Calculated maximum atomic spin moment and maximum gap near the Fermi level for point defects in crystals that contain scandium

For each of 7 point defects in crystals that contain scandium, the following table gives the maximum atomic spin moment and maximum gap near the Fermi level as calculated with LDA in GPAW 26.7.0. The geometries used here come from an earlier relaxation with PBEsol.

```
crystal	crystal structure	defect	max. spin moment of an atom (μB)	max. gap near the Fermi level (eV)
ScAlGa2N4	Pm	Pb-doped, cell of 32 atoms	0.122	1.6
ScAlBi2O6	R3	25% Cd	0.121	2.5
ScN	zinc blende	12.5% Mg	0.054	2.6
ScNbGe2O8	I-4	Nb-on-Ge antisite (site 1 of 2), cell of 24 atoms	0.333	2.8
ScAl2GaO6	R3	Ge-doped, cell of 40 atoms	0.229	2.9
YScTa2O8	P2	W-doped, cell of 24 atoms	0.587	3.3
Sc2Si2O7	C2/m	25% Mg	0.115	4.3
```

Of all entries, Pb-doped ScAlGa2N4 has the smallest maximum gap near the Fermi level at 1.6 eV, whereas Sc2Si2O7 with 25% Mg reaches 4.3 eV, the largest maximum gap near the Fermi level listed. Comparing the maximum atomic spin moment with the maximum gap near the Fermi level across the table reveals no systematic trend. Averaged over the 3 entries that contain aluminium, the maximum gap near the Fermi level is 2.3 eV, whereas the remaining crystals average 3.2 eV.